This table gives net spin moment per atom, formation energy and mean nearest-neighbour distance for 9 crystals of three elements. The values are not measured. They were calculated with PBE, using the unnamed code. Only the mean atomic mass does not come from the calculations. It is computed from the formula.

```
crystal,structure,net moment per atom (μB),formation energy (eV/atom),mean nearest-neighbour distance (Å),mean atomic mass (u)
FeCoB2,Pmn2_1,0.28,-0.371,1.9595,34.1
ZnNiO2,P1,0.00,-0.900,1.9657,39.0
CoSb2O4,P4_2/mbc,0.43,-1.084,2.0018,52.3
Mn3SnAs,R-3m,0.00,0.290,2.4528,71.7
Al7Co4Rh3,P3m1,0.31,-0.199,2.4802,52.4
Fe2Ni5Cu,Pmmm,1.12,-0.041,2.4947,58.6
FeCo2Pd,P4mm,1.64,0.017,2.5055,70.0
MnFePd,I4mm,0.00,0.051,2.5746,72.4
NiPt2Ru,P4/mmm,0.15,0.121,2.6454,137.5
```

- The mean nearest-neighbour distance and the mean atomic mass tend to rise together: a larger mean nearest-neighbour distance usually goes with a higher mean atomic mass.
- Compare Fe2Ni5Cu and Mn3SnAs. Fe2Ni5Cu has the larger mean nearest-neighbour distance, 2.4947 Å against 2.4528 Å. Its mean atomic mass, however, is lower: 58.6 u against 71.7 u.
- Of all crystals in the table, NiPt2Ru has the largest mean nearest-neighbour distance and FeCoB2 the smallest.